**Data brief: work function, surface energy and mean nearest-neighbour distance of films with (11-20) faces**

For each of 7 films with (11-20) faces, the table gives the work function, surface energy and mean nearest-neighbour distance as calculated with r2SCAN in the unnamed code.

\begin{tabular}{lrrrrr}
\hline
crystal & crystal structure & film & work function (eV) & surface energy (J/m²) & mean nearest-neighbour distance (Å) \\
\hline
PdTe(11-20) & NiAs type & 8.3 Å & 4.846 & 0.5 & 2.692 \\
TaGe2(11-20) & P6\_222 & 4.1 Å & 4.577 & 1.4 & 2.644 \\
Al6NiCuPt2(11-20) & P3m1 & 8.3 Å & 4.828 & 1.5 & 2.457 \\
ZrTiC2(11-20) & R-3m & 9.5 Å & 3.370 & 3.4 & 2.112 \\
HfTiNbN3(11-20) & P3m1 & 4.6 Å & 3.464 & 2.8 & 2.083 \\
Hf2Ti2C3N(11-20) & R-3m & 6.3 Å & 3.185 & 3.3 & 2.047 \\
VMoN2(11-20) & P-6m2 & 4.2 Å & 3.997 & 2.9 & 1.994 \\
\hline
\end{tabular}

The work function and the surface energy broadly run in opposite directions: crystals with a larger work function generally have a lower surface energy. For Al6NiCuPt2(11-20) and TaGe2(11-20) the order is different: Al6NiCuPt2(11-20) has the larger work function (4.828 eV versus 4.577 eV), while its surface energy (1.5 J/m²) is higher than that of TaGe2(11-20) (1.4 J/m²).

Of all the entries, PdTe(11-20) has the largest work function, at 4.846 eV. The smallest work function, 3.185 eV, is found for Hf2Ti2C3N(11-20). The mean work function is 3.340 eV over the 3 crystals that contain titanium and 4.562 eV over the remainder.